## Calculated mean nearest-neighbour distance and longitudinal speed of sound for crystals that contain oxygen

Below are 8 crystals that contain oxygen, each with its mean nearest-neighbour distance and longitudinal speed of sound as calculated with SevenNet-0 in SevenNet.

| crystal | mean nearest-neighbour distance (Å) | longitudinal speed of sound (km/s) |
|---|---|---|
| SnSiO4 (P-3m1) | 1.74 | 7.17 |
| Al3InO6 (Cm) | 1.83 | 7.40 |
| Si2GeSnO8 (Pmmm) | 1.85 | 8.64 |
| WO3 (P4/nmm) | 1.89 | 6.87 |
| AlGaCu2O4 (P-3m1) | 1.90 | 6.59 |
| Mg3CdO4 (Cm) | 2.02 | 6.32 |
| BaSrHfTiO6 (Pmmm) | 2.18 | 6.61 |
| Y2O3 (P-3m1) | 2.29 | 5.95 |

The longitudinal speed of sound ranges from 5.95 km/s for Y2O3 up to 8.64 km/s for Si2GeSnO8. Crystals with a larger mean nearest-neighbour distance mostly have a lower longitudinal speed of sound. Compare Si2GeSnO8 and SnSiO4. The mean nearest-neighbour distance of Si2GeSnO8 is larger, 1.85 Å against 1.74 Å, but its longitudinal speed of sound is higher: 8.64 km/s against 7.17 km/s.